# Films that contain calcium and their minimum direct gap and ionisation energy

We look at the minimum direct gap and ionisation energy of 7 films that contain calcium. The numbers are calculated, not measured. The method is LDA, and the program is SIESTA 5.4.2. The atomic positions and cells had already been relaxed with r2SCAN.

```
crystal           crystal structure    film  minimum direct gap (eV)  ionisation energy (eV)
CaLi2SiO4(100)                I-42m   7.6 Å                     3.55                   7.113
CaBrCl(110)                    P2/m  10.6 Å                     4.36                   6.835
CaC2(010)                      C2/c   4.1 Å                     3.33                   5.933
CaCd2C3N6(010)                 C2/m   5.3 Å                     2.59                   5.500
Sr2Ca2BiSbO(100)               I4mm   4.8 Å                     1.07                   2.841
Ca4Bi2O(100)                 I4/mmm   9.4 Å                     0.47                   2.836
Ca2Ge(010)                     Pnma   4.8 Å                     0.34                   1.125
```

A higher ionisation energy usually means a larger minimum direct gap in this table. The link is a tendency, not an exact one. CaLi2SiO4(100) and CaBrCl(110) do not fit the tendency. CaLi2SiO4(100) has a higher ionisation energy (7.113 eV, against 6.835 eV for CaBrCl(110)). Its minimum direct gap is smaller all the same (3.55 eV, against 4.36 eV). The largest minimum direct gap in the table is that of CaBrCl(110). The smallest is that of Ca2Ge(010).